# Data on elastic constant C12 and c-axis Drude plasma energy for crystals of space group P3m1

The table lists elastic constant C12 and c-axis Drude plasma energy for 9 crystals of space group P3m1, calculated with PBEsol in the unnamed plane-wave code.

\begin{tabular}{lrr}
\hline
crystal & C12 (GPa) & c-axis Drude plasma energy (eV) \\
\hline
Ti2AlCu & 92.73 & 1.491 \\
TaNb2CN2 & 207.24 & 2.127 \\
HfWSi & 117.82 & 2.943 \\
NbMo2CN2 & 184.84 & 3.235 \\
HfMoSi & 101.35 & 3.561 \\
Zr2HfC2N & 123.59 & 4.217 \\
Ti2NbCN2 & 156.95 & 6.263 \\
GaAuPdSn & 106.52 & 6.332 \\
Cu2AuSn & 105.17 & 8.123 \\
\hline
\end{tabular}

- Sorting the entries by c-axis Drude plasma energy does not bring the elastic constant C12 into any clear order.
- The 3 crystals that contain niobium have a mean elastic constant C12 of 183.01 GPa, the remaining ones a mean of 107.86 GPa.
- Ti2AlCu has the lowest elastic constant C12 in the table, at 92.73 GPa. The highest elastic constant C12, 207.24 GPa, is found for TaNb2CN2.